## Table of mean nearest-neighbour distance, interlayer binding energy, band gap and layer spacing for sheets that contain selenium

This table lists the mean nearest-neighbour distance, interlayer binding energy, band gap and layer spacing of 8 sheets that contain selenium, which I calculated with rev-vdW-DF2 in Quantum ESPRESSO.

```
crystal                           form  mean nearest-neighbour distance (Å)  binding energy of the two layers (J/m²)  band gap (eV)  layer spacing (Å)
MoTeSe         turned 180°, Te over Mo                                 2.61                                    0.351           0.70             6.8074
MoSe2    turned 180°, Se over a hollow                                 2.54                                    0.309           1.27             6.6347
SnSeS             parallel, Se over Sn                                 2.65                                    0.240           0.60             6.1955
GeSe     turned 180°, Ge over a hollow                                 2.55                                    0.236           1.12             4.5316
HfSeS           turned 180°, Se over S                                 2.59                                    0.196           0.67             6.5886
MoSeS              parallel, S over Mo                                 2.45                                    0.361           0.88             6.3210
WSe2            turned 180°, Se over W                                 2.54                                    0.344           1.35             6.5803
GaSe           turned 180°, Se over Se                                 2.47                                    0.159           1.51             8.7039
```

The band gap and the mean nearest-neighbour distance tend to run against each other: where the band gap is larger, the mean nearest-neighbour distance is mostly smaller. Against this tendency, the mean nearest-neighbour distance of WSe2 (2.54 Å) is larger than that of MoSeS (2.45 Å), although WSe2 has a larger band gap (1.35 eV against 0.88 eV). The mean nearest-neighbour distance is largest for SnSeS, at 2.65 Å, and smallest for MoSeS, at 2.45 Å.